**Calculated minimum direct gap and lattice parameter a for crystals of space group I4mm that contain oxygen**

For 6 crystals of space group I4mm that contain oxygen we calculated minimum direct gap and lattice parameter a with PBEsol+U, using SIESTA, and collected the results in the table. The mean atomic mass needs no calculation, since the formula already fixes it.

\begin{tabular}{lrrr}
\hline
crystal & minimum direct gap (eV) & a (Å) & mean atomic mass (u) \\
\hline
TaSbO5 & 1.639 & 5.33 & 55 \\
WSnO5 & 1.823 & 5.32 & 55 \\
ZrWO5 & 1.248 & 5.30 & 51 \\
TaNbO5 & 1.139 & 5.25 & 51 \\
TiWO5 & 0.826 & 5.17 & 45 \\
TaVO5 & 0.197 & 5.11 & 45 \\
\hline
\end{tabular}

Crystals with a larger minimum direct gap mostly have a higher mean atomic mass as well. Of all entries, WSnO5 has the largest minimum direct gap (1.823 eV) and TaVO5 the smallest minimum direct gap (0.197 eV).